# Table of elastic constant C33 and elastic constant C44 for crystals that contain niobium

This table contains 13 crystals that contain niobium together with their elastic constant C33 and elastic constant C44, each calculated with LDA as implemented in VASP 6.6.1.

```
crystal             C33 (GPa)  C44 (GPa)
NbAlRu2 (P4/mmm)          445      108.8
HfNbN2 (P-6m2)            644      164.4
HfNbN2 (P4/mmm)           704      115.8
BaNbSO2 (P4/mmm)          254       40.1
CaNbSO2 (P4/mmm)          241       17.8
K2TaNbSe6 (P4/mmm)        148       22.0
SrNbTeO2 (P4/mmm)         173       10.2
NaNbSeS (P-6m2)           138       43.9
TaNbC2 (P4/mmm)           871      199.4
Na2TaNbO6 (R3)            237       65.1
NbW2CN2 (P-6m2)           890      240.2
Ba2TiNbS6 (P-3m1)         161        2.5
TaNbC2 (P-6m2)            781       67.1
```

The highest elastic constant C44 in the table is found for NbW2CN2, with 240.2 GPa. The lowest elastic constant C44 is that of Ba2TiNbS6, with 2.5 GPa. The elastic constant C44 tends to increase with the elastic constant C33: crystals whose elastic constant C33 is higher mostly have a higher elastic constant C44. An exception is CaNbSO2: its elastic constant C33 is higher than that of NaNbSeS (241 GPa against 138 GPa), yet its elastic constant C44 is lower (17.8 GPa against 43.9 GPa). A further exception is BaNbSO2: its elastic constant C33 of 254 GPa is higher than that of Na2TaNbO6 (237 GPa), yet its elastic constant C44 of 40.1 GPa is lower than that of Na2TaNbO6 (65.1 GPa). For the 3 crystals that contain nitrogen, the mean elastic constant C44 is 173.5 GPa. For the remaining crystals it is 57.7 GPa.